The band gap and density given here for 16 crystals that contain oxygen were obtained by calculation, with r2SCAN as the method and the unnamed code as the code.

```
crystal               band gap (eV)  density (g/cm³)
Ti2N2O (I4/mmm)                 1.0              3.3
Mg2TiO4 (spinel)                5.0              3.6
AlCuSO (P2/m)                   0.8              4.4
ZrSiO4 (Cmmm)                   2.0              4.9
Sr2MnO3 (Immm)                  0.0              5.2
KBaV2O6 (Fm-3m)                 0.0              5.4
Zn5FeO6 (Cm)                    0.0              5.6
TeO2 (P2_12_12_1)               3.5              5.6
MnSnO3 (R-3)                    0.7              6.1
Ba4Zr3TiO12 (P4/mmm)            2.2              6.1
Sr2TaBiO6 (Pmm2)                2.1              6.5
Zr2HfTiO8 (Amm2)                3.2              6.8
Ba3HfTi2O9 (P4mm)               2.2              6.9
La2MgHfO6 (R-3)                 4.9              7.3
TaSO (Cmmm)                     0.0              8.3
WO2 (P2_1/c)                    0.0             12.0
```

The highest density in this set belongs to WO2 (12.0 g/cm³), and the lowest density belongs to Ti2N2O (3.3 g/cm³). No clear connection between the band gap and the density can be seen in these results.